For 7 crystals of space group Pmm2 I calculated density of states near the Fermi level, density and volume per atom with vdW-DF-C09. The runs were done in SIESTA, and the results are in the table.

| crystal | DOS within 0.2 eV of the Fermi level (states/eV per atom) | density (g/cm³) | volume per atom (Å³) |
|---|---|---|---|
| InB3SbN3 | 0.20 | 3.4 | 18.72 |
| In2CuAg4Au | 0.30 | 10.9 | 17.55 |
| Zn3Ni3Ge2 | 0.40 | 8.4 | 12.77 |
| TiAlCu6 | 0.45 | 7.8 | 12.20 |
| Co2NiAg | 1.19 | 9.7 | 12.15 |
| Co2NiRh | 1.06 | 10.2 | 11.43 |
| VWC2 | 0.72 | 11.0 | 9.79 |

Sorting by volume per atom roughly reverses the order by density of states near the Fermi level, with a larger volume per atom usually meaning a lower density of states near the Fermi level. Co2NiAg goes against this: its volume per atom is larger than that of VWC2 (12.15 Å³ against 9.79 Å³), yet its density of states near the Fermi level is higher (1.19 states/eV per atom against 0.72 states/eV per atom).